### Point defects in crystals that contain silicon: maximum atomic spin moment and gap between filled and empty levels

This table gives calculated values of the maximum atomic spin moment and gap between filled and empty levels for 16 point defects in crystals that contain silicon. The calculations used PBE0@PBE as implemented in GPAW 26.7.0. Before these calculations, the structures were relaxed with a different method, PBEsol.

```
crystal   crystal structure                                          defect  max. spin moment of an atom (μB)  gap between filled and empty levels (eV)
Si3CO8                   C2                H interstitial, cell of 25 atoms                              0.27                                       4.2
SiGeO4                 Cmmm  6.25% N, −1% biaxial strain in the (001) plane                              0.28                                       3.2
Si3GeO8                  C2      Si vacancy (site 1 of 2), cell of 23 atoms                              0.59                                       3.2
ZnSiO3                 Imm2                       N-doped, cell of 30 atoms                              0.26                                       3.2
SiO2                 P3_221                H interstitial, cell of 28 atoms                              0.26                                       2.9
MgZnSiO4         I2_12_12_1                    Si vacancy, cell of 27 atoms                              0.46                                       2.8
Si3Ge3N8                 Pm                       C-doped, cell of 28 atoms                              0.23                                       2.7
Y2Si2O7                C2/m                      Sb-doped, cell of 33 atoms                              0.17                                       2.6
Si5GeN8                  Pm                                         6.25% C                              0.23                                       2.5
SiGe5N8                  Pm                       C-doped, cell of 28 atoms                              0.24                                       2.4
Si3N4                P6_3/m                       S-doped, cell of 28 atoms                              0.13                                       2.4
MgSiN2               Pna2_1                       C-doped, cell of 32 atoms                              0.19                                       2.3
SnSiO4               C222_1                                        12.5% Cl                              0.25                                       2.1
Tl2SiF6               Fm-3m                      Pb-doped, cell of 36 atoms                              0.21                                       1.8
MgSiAs2               I-42d             Si-on-As antisite, cell of 32 atoms                              0.17                                       1.2
Cs2SiAs2               Ibam             As-on-Si antisite, cell of 30 atoms                              0.06                                       1.0
```

There is a tendency for a larger maximum atomic spin moment to go with a larger gap between filled and empty levels. One counterexample is SnSiO4 with 12.5% Cl, whose maximum atomic spin moment of 0.25 μB is larger than that of Sb-doped Y2Si2O7 (0.17 μB), although its gap between filled and empty levels, 2.1 eV, is smaller than the 2.6 eV of Sb-doped Y2Si2O7. The same holds for Pb-doped Tl2SiF6 and S-doped Si3N4: although Pb-doped Tl2SiF6 has a larger maximum atomic spin moment, 0.21 μB compared with 0.13 μB, its gap between filled and empty levels (1.8 eV) is smaller than that of S-doped Si3N4 (2.4 eV). The maximum atomic spin moment ranges from 0.06 μB for the As-on-Si antisite in Cs2SiAs2 to 0.59 μB for the Si vacancy in Si3GeO8.